**On the volume per atom and density of crystals that contain nitrogen**

The following table contains the volume per atom and density of 12 crystals that contain nitrogen. These values were obtained by calculation with MACE-MPA-0, run in MACE 0.3.16. The mean atomic mass did not come from the calculations. It was obtained directly from the formula of each crystal.

```
crystal            volume per atom (Å³)  density (g/cm³)  mean atomic mass (u)
ZrWN2 (R-3m)                     11.155           11.279                  75.8
HfVN2 (Pmmn)                     10.250           10.427                  64.4
Hf3N2O3 (Cmcm)                   14.163            8.962                  76.4
Sc2BiN3 (Immm)                   13.489            6.995                  56.8
Ti2MoN3 (Immm)                    9.692            6.674                  39.0
GaIn5N6 (Cm)                     15.321            6.574                  60.7
YGa9In2N12 (P1)                  12.779            6.032                  46.4
Ga5Sb4N (Imm2)                   25.520            5.529                  85.0
Mg4SiSn3N8 (P3m1)                13.515            4.558                  37.1
SiCN2 (Pmn2_1)                    9.495            2.978                  17.0
KYMgN2 (P-4m2)                   21.086            2.840                  36.1
Ti2SN2 (Cmc2_1)                  18.484            2.800                  31.2
```

No crystal in the table exceeded ZrWN2 in density (11.279 g/cm³), and none fell below Ti2SN2 (2.800 g/cm³). On the whole, where the mean atomic mass was higher, the density was higher too. Compared with Sc2BiN3, Ga5Sb4N had a higher mean atomic mass, 85.0 u against 56.8 u, and yet a lower density, 5.529 g/cm³ against 6.995 g/cm³, contrary to the tendency. Ga5Sb4N was the less dense of the two even though its atoms were heavier than those of Sc2BiN3. The reason was that they took up more room, with a volume per atom of 25.520 Å³ against 13.489 Å³.